Computed values of Young's modulus, volume per atom, bulk modulus and maximum zone-centre phonon frequency without LO shift in crystals that contain palladium

The table lists Young's modulus, volume per atom, bulk modulus and maximum zone-centre phonon frequency without LO shift for 14 crystals that contain palladium. All values were calculated with PET-OMat-S in UPET.

| crystal | structure | Young's modulus (GPa) | volume per atom (Å³) | bulk modulus (GPa) | max. phonon at Γ, no LO shift (cm⁻¹) |
|---|---|---|---|---|---|
| Au3PdSb | P2/m | 31.67 | 20.12 | 75 | 163 |
| AuPdSn8 | C222 | 42.39 | 25.70 | 50 | 147 |
| Cu3Ag7Pd2Sn4 | Pm | 57.15 | 17.74 | 85 | 170 |
| CuAg3Pd2Sn2 | Amm2 | 67.38 | 17.48 | 101 | 169 |
| NaLiPd6 | C2/m | 98.98 | 15.45 | 108 | 342 |
| Pd4Pt2SiGe2 | Pm | 113.65 | 15.30 | 163 | 323 |
| NiPd3Si2Ge2 | Pm | 127.19 | 15.16 | 132 | 369 |
| Pd8Si7Ge | Pm | 135.09 | 15.26 | 140 | 358 |
| InFePd6 | P4/mmm | 136.20 | 15.55 | 146 | 206 |
| Ni5Pd3Si8 | Cm | 155.70 | 13.25 | 154 | 411 |
| CoNi2Pd | P-6m2 | 192.13 | 12.12 | 189 | 295 |
| Ni3Pd | P4/mmm | 202.08 | 11.99 | 191 | 270 |
| Fe2CoNi4Pd | Pmmm | 222.27 | 11.67 | 172 | 264 |
| Co2Ni3PdRu2 | Pmm2 | 226.37 | 12.28 | 190 | 234 |

The volume per atom is largest for AuPdSn8 (25.70 Å³) and smallest for Fe2CoNi4Pd (11.67 Å³). The volume per atom and the Young's modulus mostly move in opposite directions. Where the volume per atom is larger, the Young's modulus is usually lower. Compare InFePd6 with Pd4Pt2SiGe2. The volume per atom is 15.55 Å³ for InFePd6 and 15.30 Å³ for Pd4Pt2SiGe2, so it is larger for InFePd6. The Young's modulus is 136.20 GPa for InFePd6 and 113.65 GPa for Pd4Pt2SiGe2, which is higher for InFePd6. Consider the 3 crystals that contain tin. Their volume per atom averages 20.31 Å³. The remaining crystals average 14.38 Å³.